The band gaps of 6 crystals that contain tungsten in this table come from rev-vdW-DF2 calculations in VASP. Keep in mind where the structures come from. They were relaxed earlier with rVV10. Unlike the other columns, the mean atomic mass needs no calculation. The formula gives it.

\begin{tabular}{lrr}
\hline
crystal & band gap (eV) & mean atomic mass (u) \\
\hline
WMo3O12 (Pm) & 1.44 & 41.5 \\
WMoO6 (Pm) & 1.43 & 47.0 \\
W2MoS6 (Cm) & 0.95 & 72.9 \\
WMo3Te4Se4 (Imm2) & 0.72 & 108.2 \\
PtWSe2S2 (C2/m) & 0.00 & 100.2 \\
TaWSe3S (P3m1) & 0.00 & 105.6 \\
\hline
\end{tabular}

Compare two groups. Group one: the 3 crystals that contain selenium, with a mean band gap of 0.24 eV. Group two: the rest, with 1.27 eV. The band gap and the mean atomic mass tend to move in opposite directions in this table. A crystal with a larger band gap will most often have a lower mean atomic mass. A few may break the pattern. Here is a case that breaks the rule. WMo3Te4Se4 has a band gap of 0.72 eV, PtWSe2S2 one of 0.00 eV. So the band gap is larger for WMo3Te4Se4. Its mean atomic mass is 108.2 u, though, and that is higher than 100.2 u for PtWSe2S2. Calculations of this kind do not tell us whether all of these crystals can be made. Some exist only on paper.